This table lists 11 films that contain scandium. For each one it gives the ionisation energy, minimum direct gap and electron affinity. All values were calculated with PBE in SIESTA. The structures weren't relaxed with the same method. That was done beforehand with PBEsol.

<table>
<tr><th>crystal</th><th>crystal structure</th><th>film</th><th>ionisation energy (eV)</th><th>minimum direct gap (eV)</th><th>electron affinity (eV)</th></tr>
<tr><td>Sc5InN6(100)</td><td>C2/m</td><td>14.3 Å</td><td>3.039</td><td>0.15</td><td>2.9</td></tr>
<tr><td>ScN(001)</td><td>rock salt</td><td>4.5 Å</td><td>3.020</td><td>0.44</td><td>2.6</td></tr>
<tr><td>Sc3InN4(11-20)</td><td>R-3m</td><td>8.0 Å</td><td>3.373</td><td>0.55</td><td>2.9</td></tr>
<tr><td>Sc2InN3(001)</td><td>–</td><td>10 Å, Sc at the surface</td><td>3.369</td><td>0.73</td><td>2.6</td></tr>
<tr><td>YSc2InN4(100)</td><td>I-4m2</td><td>6.9 Å</td><td>3.441</td><td>0.90</td><td>2.5</td></tr>
<tr><td>Y2Sc2InN5(110)</td><td>I4mm</td><td>7.0 Å</td><td>3.189</td><td>0.94</td><td>2.2</td></tr>
<tr><td>ScP(11-20)</td><td>P6_3/mmc</td><td>3.7 Å</td><td>5.095</td><td>1.04</td><td>4.1</td></tr>
<tr><td>ScGaN2(11-20)</td><td>P3m1</td><td>8.4 Å</td><td>4.071</td><td>1.95</td><td>2.2</td></tr>
<tr><td>ScGa2InO6(10-10)</td><td>P-3m1</td><td>5.7 Å</td><td>6.603</td><td>2.20</td><td>4.4</td></tr>
<tr><td>LaScO3(100)</td><td>Pnma</td><td>11.5 Å</td><td>5.442</td><td>3.83</td><td>1.7</td></tr>
<tr><td>Sc2O3(0001)</td><td>R-3c</td><td>9.4 Å</td><td>8.014</td><td>4.21</td><td>3.9</td></tr>
</table>

Put the minimum direct gap next to the ionisation energy. Mostly, when one goes up, so does the other. But look at Y2Sc2InN5(110) and Sc3InN4(11-20). Y2Sc2InN5(110) has the larger minimum direct gap, 0.94 eV against 0.55 eV. Yet its ionisation energy is lower: 3.189 eV against 3.373 eV. Split the table. The 3 crystals that contain oxygen have a mean minimum direct gap of 3.41 eV. The others have 0.84 eV. Which crystal has the largest minimum direct gap? That's Sc2O3(0001), at 4.21 eV. The smallest belongs to Sc5InN6(100), at 0.15 eV.